# Calculated maximum shift of a host atom and outward shift of the neighbours of germanium vacancies in crystals that contain oxygen

Calculated values of maximum shift of a host atom and outward shift of the neighbours are given below for 10 germanium vacancies in crystals that contain oxygen. All were obtained with MACE-MPA-0+D3(BJ) using MACE.

| crystal | crystal structure | defect | max. shift of a host atom (Å) | mean outward shift of neighbours (Å) |
|---|---|---|---|---|
| GeO2 | P4_2/mnm | Ge vacancy, cell of 23 atoms | 0.08 | 0.051 |
| SiGeO4 | P-42_1m | Ge vacancy, cell of 23 atoms | 0.10 | 0.067 |
| ScNbGe2O8 | I-4 | Ge vacancy (site 1 of 2), cell of 23 atoms | 0.12 | 0.088 |
| SiGe3O8 | P2 | Ge vacancy (site 2 of 3), cell of 23 atoms | 0.15 | 0.051 |
| SiGe2SnO8 | Cmm2 | Ge vacancy (site 1 of 2), cell of 23 atoms | 0.17 | 0.052 |
| SiGeN2O | Cm | Ge vacancy, cell of 29 atoms | 0.20 | −0.036 |
| GeSnO4 | Pmn2_1 | Ge vacancy, cell of 23 atoms | 0.26 | 0.113 |
| Zn2GeSnO6 | R3 | Ge vacancy, cell of 39 atoms | 0.34 | 0.153 |
| PbGeO3 | cubic perovskite | Ge vacancy, cell of 39 atoms | 0.44 | 0.164 |
| HfGeO4 | Cmmm | Ge vacancy, cell of 23 atoms | 0.48 | 0.226 |

- Among the crystals listed, the Ge vacancy in HfGeO4 has the largest maximum shift of a host atom, at 0.48 Å, and the Ge vacancy in GeO2 the smallest, at 0.08 Å.
- Crystals with a larger maximum shift of a host atom tend to have a larger outward shift of the neighbours as well.
- Against this trend, the outward shift of the neighbours of the Ge vacancy in SiGeN2O (−0.036 Å) is smaller than that of the Ge vacancy in SiGeO4 (0.067 Å), even though the maximum shift of a host atom of the Ge vacancy in SiGeN2O (0.20 Å) is larger than that of the Ge vacancy in SiGeO4 (0.10 Å).
- The tendency is likewise not followed by the Ge vacancy in SiGe2SnO8 and the Ge vacancy in ScNbGe2O8. The larger maximum shift of a host atom is found for the Ge vacancy in SiGe2SnO8 (0.17 Å, compared with 0.12 Å for the Ge vacancy in ScNbGe2O8), while the outward shift of the neighbours of the Ge vacancy in SiGe2SnO8, 0.052 Å, is smaller than that of the Ge vacancy in ScNbGe2O8, 0.088 Å.